Calculated minimum direct gaps of crystals of four elements

In VASP, with G0W0@PBE, the minimum direct gaps were calculated for 13 crystals of four elements, and the table reports the results. Relaxation of the crystal structures had been done beforehand with r2SCAN. From the formula alone follows the mean atomic mass, which is therefore not a calculated quantity.

```json
[
  {"crystal": "AlInSbP", "structure": "Pmm2", "mean atomic mass (u)": 74, "minimum direct gap (eV)": 0.7},
  {"crystal": "AlGa2InAs4", "structure": "Cm", "mean atomic mass (u)": 73, "minimum direct gap (eV)": 0.9},
  {"crystal": "YScGa2N4", "structure": "P4mm", "mean atomic mass (u)": 41, "minimum direct gap (eV)": 1.4},
  {"crystal": "AlGa3As3P", "structure": "Cm", "mean atomic mass (u)": 61, "minimum direct gap (eV)": 1.8},
  {"crystal": "MgInBiH6", "structure": "P3m1", "mean atomic mass (u)": 39, "minimum direct gap (eV)": 1.9},
  {"crystal": "ZrHfPb2O6", "structure": "Fm-3m", "mean atomic mass (u)": 78, "minimum direct gap (eV)": 2.5},
  {"crystal": "Ba2ZrTiO6", "structure": "P4/mmm", "mean atomic mass (u)": 51, "minimum direct gap (eV)": 3.8},
  {"crystal": "SiGe2SnO8", "structure": "P-1", "mean atomic mass (u)": 35, "minimum direct gap (eV)": 4.0},
  {"crystal": "AlGaBN3", "structure": "P3m1", "mean atomic mass (u)": 25, "minimum direct gap (eV)": 4.8},
  {"crystal": "Hf2TiGeO8", "structure": "Cm", "mean atomic mass (u)": 50, "minimum direct gap (eV)": 5.2},
  {"crystal": "SnPbB2O6", "structure": "R-3", "mean atomic mass (u)": 44, "minimum direct gap (eV)": 6.0},
  {"crystal": "Li6BrClO2", "structure": "P4/mmm", "mean atomic mass (u)": 19, "minimum direct gap (eV)": 6.7},
  {"crystal": "Ca2H3NO6", "structure": "P-62m", "mean atomic mass (u)": 16, "minimum direct gap (eV)": 6.9}
]
```

Where the mean atomic mass is higher, the minimum direct gap is usually smaller. With a mean atomic mass of 78 u, ZrHfPb2O6 exceeds YScGa2N4 (41 u) in this respect, yet the minimum direct gap of ZrHfPb2O6, 2.5 eV, is larger than that of YScGa2N4, 1.4 eV. Another exception is Hf2TiGeO8 compared with MgInBiH6. Although the mean atomic mass of Hf2TiGeO8 is higher (50 u versus 39 u), its minimum direct gap (5.2 eV) is larger than that of MgInBiH6 (1.9 eV). The largest minimum direct gap in the table belongs to Ca2H3NO6 (6.9 eV), the smallest to AlInSbP (0.7 eV). The 3 crystals that contain indium have a mean minimum direct gap of 1.2 eV, the others one of 4.3 eV.

It remains open from calculations of this kind whether all these crystals can be made, since some exist only on paper.